Calculated volume per atom and density, crystals of space group P-6m2

We calculate volume per atom and density for 9 crystals of space group P-6m2 with SevenNet-l3i5, running SevenNet, and list the results below. Mean atomic mass needs no calculation. The formula fixes it.

```
crystal   mean atomic mass (u)  volume per atom (Å³)  density (g/cm³)
TiMoN2                      43                  10.2            6.985
ZrMoN2                      54                  11.3            7.883
NiCu                        61                  11.3            9.016
InNi4Si                     63                  12.3            8.489
TiPbN2                      71                  14.7            8.010
HfMoN2                      76                  11.2           11.255
In2Ni3Cu                    78                  16.0            8.110
TaNbCo6                     78                  12.1           10.799
HfPd4Ge                    113                  16.2           11.564
```

The volume per atom spans from 10.2 Å³ for TiMoN2 to 16.2 Å³ for HfPd4Ge. The volume per atom and the mean atomic mass tend to rise together here: a larger volume per atom usually comes with a higher mean atomic mass. Not every pair follows the pattern. For InNi4Si and HfMoN2, the volumes per atom are 12.3 Å³ and 11.2 Å³, so InNi4Si has the larger volume per atom, yet the mean atomic masses are 63 u and 76 u, and the mean atomic mass of InNi4Si is the lower one.